Table of point defects in crystals that contain gallium with their computed density of states near the Fermi level and substitution energy

Each row is one of 11 point defects in crystals that contain gallium, and the columns give the density of states near the Fermi level and substitution energy. The numbers are calculated, using PBEsol as implemented in VASP 6.6.1.

| crystal | crystal structure | defect | DOS within 0.4 eV of the Fermi level (states/eV per atom) | substitution energy (eV) |
|---|---|---|---|---|
| Ga2CO | P3m1 | N-doped, cell of 36 atoms | 0.073 | −2.261 |
| AlGa2AsN2 | P3m1 | C-doped, cell of 24 atoms | 0.108 | 1.033 |
| AlGaPN | Pm | Ge-doped, cell of 32 atoms | 0.127 | 2.125 |
| GaBi | zinc blende | Cd-doped, cell of 32 atoms | 0.148 | 0.217 |
| Li2AlGa2Ge | Cm | Cd-doped, cell of 24 atoms | 0.296 | 0.537 |
| Al2GaInSb4 | P222 | Cd-doped, cell of 32 atoms | 0.373 | −0.113 |
| Al3Ga | Cmmm | Ge-doped, cell of 32 atoms | 0.396 | 0.323 |
| Be4GaRe | F-43m | Ge-doped, cell of 48 atoms | 0.444 | 0.026 |
| YGa2 | P6/mmm | Al-doped, cell of 24 atoms | 0.475 | 0.384 |
| MnGaCo2 | Heusler | Cr-doped, cell of 32 atoms | 0.755 | 0.477 |
| GaCo3 | P6_3/mmc | Li-doped, cell of 24 atoms | 1.288 | 1.361 |

If you look for a relation between the substitution energy and the density of states near the Fermi level here, you won't find a clear one.

Each defect is neutral, and its energy is given for atoms exchanged with the pure elements.